**Change in volume per atom and maximum gap near the Fermi level for a set of point defects in crystals that contain zinc**

Below are calculated values of change in volume per atom and maximum gap near the Fermi level for 8 point defects in crystals that contain zinc. The calculations used LDA in SIESTA.

<table>
<tr><th>crystal</th><th>crystal structure</th><th>defect</th><th>change in volume (%)</th><th>max. gap near the Fermi level (eV)</th></tr>
<tr><td>Zn3CdSe2S2</td><td>P3m1</td><td>16.7% In</td><td>4.88</td><td>0.26</td></tr>
<tr><td>Mg7ZnO8</td><td>Cmmm</td><td>14.3% Au</td><td>5.98</td><td>0.29</td></tr>
<tr><td>ZnTe</td><td>wurtzite</td><td>Ge-doped, cell of 36 atoms</td><td>−1.40</td><td>1.11</td></tr>
<tr><td>MgZnO2</td><td>P3m1</td><td>11.1% Ga</td><td>0.85</td><td>1.23</td></tr>
<tr><td>Mg3Zn4O7</td><td>Cm</td><td>14.3% N</td><td>0.70</td><td>1.31</td></tr>
<tr><td>CdZnS2</td><td>Cmc2_1</td><td>12.5% Sb, −2% biaxial strain in the (10-10) plane</td><td>−0.49</td><td>1.34</td></tr>
<tr><td>ZnSiN2</td><td>R3m</td><td>25% B</td><td>−5.49</td><td>1.36</td></tr>
<tr><td>ZnS</td><td>P6_3mc</td><td>4.17% F</td><td>−0.65</td><td>1.40</td></tr>
</table>

The maximum gap near the Fermi level tends to fall as the change in volume per atom rises. Some crystals do not follow this. Compare Mg3Zn4O7 with 14.3% N with Ge-doped ZnTe. The change in volume per atom of Mg3Zn4O7 with 14.3% N is larger, at 0.70 % versus −1.40 %. Its maximum gap near the Fermi level, at 1.31 eV versus 1.11 eV, is larger all the same. Mg7ZnO8 with 14.3% Au has the largest change in volume per atom in the table, at 5.98 %. ZnSiN2 with 25% B has the smallest, at −5.49 %.